**Results for point defects in crystals that contain oxygen: change in volume per atom and maximum atomic spin moment**

For 8 point defects in crystals that contain oxygen, the change in volume per atom and maximum atomic spin moment were calculated with PBE using VASP, and the table gives the results.

```
crystal    crystal structure                                          defect  change in volume (%)  max. spin moment of an atom (μB)
MnO                rock salt                      Au-doped, cell of 32 atoms                 3.789                              4.46
AlGaO3                  C2/m                                         5.56% N                 0.886                              0.44
ZrO2                    Ccce  25% N, −3.6% biaxial strain in the (110) plane                 2.553                              0.43
TaNbO5                  P2/m                       P-doped, cell of 28 atoms                 3.960                              0.33
HfGeO4                I4_1/a                      Bi-doped, cell of 24 atoms                 5.761                              0.17
ScAl2InO6                 R3                      Zn-doped, cell of 40 atoms                −0.362                              0.11
Hf3GeO8                P-43m                       Y-doped, cell of 24 atoms                 3.502                              0.09
ZrSiO4                I4_1/a                                          25% In                 1.736                              0.08
```

Au-doped MnO has the largest maximum atomic spin moment, 4.46 μB, while ZrSiO4 with 25% In has the smallest, 0.08 μB. In this table, the change in volume per atom and the maximum atomic spin moment show no clear relation.